We consider here 8 films that contain oxygen, whose surface energy, ionisation energy, electron affinity and band gap were computed with r2SCAN in VASP and are listed in the table that follows.

| crystal | crystal structure | film | surface energy (J/m²) | ionisation energy (eV) | electron affinity (eV) | band gap (eV) |
|---|---|---|---|---|---|---|
| La2O3(0001) | P-3m1 | 5.9 Å | 0.8 | 5.8 | 1.387 | 4.41 |
| BSbO4(100) | I-4 | 4.8 Å | 1.2 | 6.6 | 2.633 | 3.93 |
| CdTiO3(10-11) | R-3 | 13.0 Å | 1.2 | 6.4 | 3.236 | 3.16 |
| ScInO3(11-20) | P3m1 | 8.4 Å | 1.4 | 6.1 | 3.479 | 2.61 |
| Bi2TeO2(101) | I4/mmm | 3.8 Å | 0.4 | 4.7 | 3.607 | 1.09 |
| GaCuO2(11-20) | R-3m | 8.9 Å | 1.2 | 4.8 | 3.769 | 1.00 |
| Zn2SnO4(010) | Pbam | 4.9 Å | 0.6 | 6.3 | 4.079 | 2.24 |
| Ge2N2O(110) | Cmc2_1 | 14.8 Å | 1.5 | 6.8 | 4.231 | 2.59 |

In most cases, the crystal with the larger electron affinity of a given pair is the one with the smaller band gap. Compare Ge2N2O(110) with Bi2TeO2(101). With 4.231 eV against 3.607 eV, Ge2N2O(110) has a larger electron affinity, yet its band gap of 2.59 eV is larger than the 1.09 eV of Bi2TeO2(101). No crystal in the table exceeds Ge2N2O(110) in electron affinity (4.231 eV), and none falls below La2O3(0001) (1.387 eV).